Computed mean nearest-neighbour distance, density and net spin moment per atom: crystals of space group I4/mmm

For 9 crystals of space group I4/mmm, the mean nearest-neighbour distance, density and net spin moment per atom were calculated with PBEsol. The calculations were run in GPAW, and the results are collected in the table.

```
crystal,mean nearest-neighbour distance (Å),density (g/cm³),net moment per atom (μB)
Rb3CrF6,2.14,3.7,0.300
YAl8Fe4,2.57,4.7,0.392
Rb3CrCl6,2.58,2.6,0.300
LaMn4Ga8,2.63,7.6,0.679
VCo3,2.46,8.8,0.500
TiAu2,2.80,14.7,0.095
Co2Ir,2.49,14.6,0.000
Rb3CrBr6,2.74,3.4,0.300
LaMn4In8,2.84,8.3,0.825
```

For LaMn4In8, a net spin moment per atom of 0.825 μB is calculated, which is the largest in the table. The smallest net spin moment per atom is that of Co2Ir, 0.000 μB. When the mean nearest-neighbour distance and the net spin moment per atom are compared across the table, no consistent relation is found.